This entry collects band gaps of 6 crystals of space group P3m1 that contain phosphorus. We calculated everything with LDA, using FLEUR. The crystal structures were relaxed beforehand with PBEsol. Mean atomic mass comes straight from the formula, not from the calculations.

```
crystal    mean atomic mass (u)  band gap (eV)
In3AsP2                   80.22           0.00
Ga2PN                     46.11           0.00
AlIn2AsP2                 65.58           0.51
AlInAsP                   61.92           0.68
NaLi5P2                   14.95           0.85
AlBPN                     20.69           1.17
```

On the whole, crystals with a larger band gap have a lower mean atomic mass, though not every pair follows this. AlIn2AsP2 and Ga2PN don't fit this. The band gap of AlIn2AsP2 is larger (0.51 eV vs. 0.00 eV), but its mean atomic mass of 65.58 u is higher than the 46.11 u of Ga2PN. If we group the 3 crystals that contain aluminium on their own, their band gap averages 0.79 eV. The others average 0.28 eV.